Crystals of the Cu3Au type: calculated Fermi velocity and maximum atomic spin moment

The Fermi velocity and maximum atomic spin moment in this table belong to 6 crystals of the Cu3Au type and result from calculations with PW91 in GPAW. Note the difference in origin: the calculations give the other values, while the formula gives the mean atomic mass.

| crystal | mean Fermi velocity (×10⁵ m/s) | max. spin moment of an atom (μB) | mean atomic mass (u) |
|---|---|---|---|
| Ni3Pt | 2.35 | 0.8 | 92.8 |
| MnNi3 | 2.38 | 3.1 | 57.8 |
| Fe3Ge | 2.54 | 2.2 | 60.0 |
| Fe3Sn | 2.88 | 2.3 | 71.6 |
| FeNi3 | 2.92 | 2.9 | 58.0 |
| FePt3 | 3.04 | 3.2 | 160.3 |

You can see a tendency for the maximum atomic spin moment to be larger where the Fermi velocity is higher. The tendency breaks for Fe3Sn and MnNi3. With 2.88 ×10⁵ m/s against 2.38 ×10⁵ m/s, the Fermi velocity of Fe3Sn is higher, yet its maximum atomic spin moment (2.3 μB) is smaller than that of MnNi3 (3.1 μB). Split the table into the 3 crystals that contain nickel and the rest. The mean Fermi velocity is 2.55 ×10⁵ m/s in the first group and 2.82 ×10⁵ m/s in the second.